Calculated band gap and effective electron mass for crystals that contain indium

Below are the band gap and effective electron mass of 9 crystals that contain indium. The calculations used PBE+D3(BJ) as implemented in VASP. All structures had been relaxed beforehand with PBE. Mean atomic masses need no calculation of the kind above. They are read off the chemical formula.

| crystal | structure | mean atomic mass (u) | band gap (eV) | electron mass (mₑ) |
|---|---|---|---|---|
| Al2Ga2InAs5 | Cm | 68.28 | 0.482 | 0.039 |
| In4SiGe3O14 | R-3m | 42.24 | 1.149 | 0.192 |
| In2SiGeO7 | Imma | 40.21 | 1.348 | 0.217 |
| AlGa2InO6 | R3 | 37.72 | 2.390 | 0.232 |
| In4Si3GeO14 | R-3m | 38.19 | 1.590 | 0.242 |
| AlInO3 | R-3c | 37.96 | 2.027 | 0.265 |
| AlInO3 | C2/m | 37.96 | 2.341 | 0.285 |
| Al2GaInO6 | R3 | 33.45 | 2.898 | 0.296 |
| In2Ag3BiO6 | C2/m | 71.52 | 1.782 | 0.952 |

Crystals with a larger effective electron mass mostly have a larger band gap as well. In2Ag3BiO6 and AlGa2InO6 go against this tendency. In2Ag3BiO6 has the larger effective electron mass (0.952 mₑ against 0.232 mₑ), yet its band gap is smaller: 1.782 eV against 2.390 eV. The effective electron mass ranges from 0.039 mₑ for Al2Ga2InAs5 to 0.952 mₑ for In2Ag3BiO6.